**Table of maximum gap near the Fermi level and defect formation energy for lithium interstitials in crystals that contain oxygen**

The table below lists the maximum gap near the Fermi level and defect formation energy of 7 lithium interstitials in crystals that contain oxygen, calculated with r2SCAN in VASP 6.6.1.

\begin{tabular}{lrrrr}
\hline
crystal & crystal structure & defect & max. gap near the Fermi level (eV) & defect formation energy (eV) \\
\hline
ZrTiPb2O6 & P4mm & Li interstitial, cell of 31 atoms & 2.50 & -0.2 \\
MgO & wurtzite & Li interstitial, cell of 49 atoms & 4.17 & 2.0 \\
Li6PBrO5 & F-43m & Li interstitial, cell of 53 atoms & 6.03 & 3.6 \\
Ta2O5 & Cmmm & Li interstitial, cell of 29 atoms & 2.78 & -1.3 \\
YAlO3 & Imma & Li interstitial, cell of 41 atoms & 4.52 & 4.1 \\
Ga2O3 & R-3c & Li interstitial, cell of 41 atoms & 3.53 & 1.2 \\
TiO2 & Pbcn & Li interstitial, cell of 25 atoms & 2.94 & -1.0 \\
\hline
\end{tabular}

In most cases, the crystals whose maximum gap near the Fermi level is larger are also those whose defect formation energy is higher. One exception is the Li interstitial in Li6PBrO5, whose maximum gap near the Fermi level of 6.03 eV is larger than the 4.52 eV of the Li interstitial in YAlO3, whilst its defect formation energy, 3.6 eV, is lower than 4.1 eV. The defect formation energy ranges from -1.3 eV for the Li interstitial in Ta2O5 to 4.1 eV for the Li interstitial in YAlO3.

Each defect is neutral. Atoms added or removed are exchanged with the pure elements, and the energies are given on that basis.